**Calculated formation energy and lattice parameter b of crystals of space group Immm that contain carbon**

Listed are 9 crystals of space group Immm that contain carbon with their formation energy and lattice parameter b, all computed at the PET-OMAD-S level in UPET 0.3.1.

| crystal | formation energy (eV/atom) | b (Å) |
|---|---|---|
| Ti2Nb3CN4 | -1.3608 | 4.3088 |
| ZrW2C3 | -0.2464 | 4.4528 |
| Zr2Nb3CN4 | -1.3405 | 4.4312 |
| Ti3C2N | -1.3241 | 4.2584 |
| ZrTa4C5 | -0.7666 | 4.4794 |
| Ca3MgC8 | 0.2425 | 6.2127 |
| NbV3SiC3 | -0.0746 | 4.5285 |
| ZrHf2C3 | -0.9827 | 4.6296 |
| Hf2Nb3CN4 | -1.3557 | 4.4014 |

Crystals with a higher formation energy mostly have a larger lattice parameter b. The tendency fails for ZrW2C3 compared with ZrHf2C3: formation energy -0.2464 eV/atom against -0.9827 eV/atom, yet lattice parameter b 4.4528 Å against 4.6296 Å, so its lattice parameter b is smaller despite its higher formation energy. The formation energy shows no steady trend down the group: Ti2Nb3CN4 -1.3608 eV/atom, Zr2Nb3CN4 -1.3405 eV/atom, Hf2Nb3CN4 -1.3557 eV/atom. The formation energy averages -1.3453 eV/atom among the 4 crystals that contain nitrogen and -0.3656 eV/atom among the others. The formation energy is highest for Ca3MgC8 and lowest for Ti2Nb3CN4, at 0.2425 eV/atom and -1.3608 eV/atom.

These calculations say nothing about whether every crystal listed can be made. Some of them exist only on paper.